Calculated values of mean nearest-neighbour distance, work function and density of states near the Fermi level for films with (001) faces

For 11 films with (001) faces, the mean nearest-neighbour distance, work function and density of states near the Fermi level were calculated with PBEsol, using GPAW, and are given in the following table.

| crystal | crystal structure | film | mean nearest-neighbour distance (Å) | work function (eV) | DOS within 0.2 eV of the Fermi level (states/eV per atom) |
|---|---|---|---|---|---|
| ScN(001) | rock salt | 11.2 Å | 2.186 | 3.6 | 0.016 |
| AlAu2(001) | I4/mmm | 8.8 Å | 2.723 | 4.8 | 0.311 |
| Al2Cu(001) | Immm | 12.4 Å | 2.657 | 4.0 | 0.317 |
| NiSi(001) | P2_13 | 6.7 Å | 2.303 | 4.7 | 0.377 |
| WSiGe(001) | C2/m | 12.1 Å | 2.592 | 4.9 | 0.429 |
| CaBi2(001) | Cmcm | 9.0 Å | 3.114 | 3.6 | 0.433 |
| RhSn(001) | P2_13 | 7.7 Å | 2.637 | 4.5 | 0.612 |
| W3Si4As2(001) | – | 12 Å, As at the surface | 2.618 | 5.0 | 0.694 |
| CuS2(001) | Pa-3 | 5.7 Å | 2.157 | 5.3 | 0.826 |
| Rh(001) | – | 9 Å, Rh at the surface | 2.633 | 5.2 | 1.523 |
| Ni(001) | fcc | 6.9 Å | 2.410 | 5.1 | 1.764 |

A larger work function goes, as a rule, with a higher density of states near the Fermi level. A counterexample is provided by AlAu2(001) and CaBi2(001). The work function is 4.8 eV for AlAu2(001) and 3.6 eV for CaBi2(001), so that of AlAu2(001) is larger. The density of states near the Fermi level is 0.311 states/eV per atom for AlAu2(001) and 0.433 states/eV per atom for CaBi2(001), so that of AlAu2(001) is lower.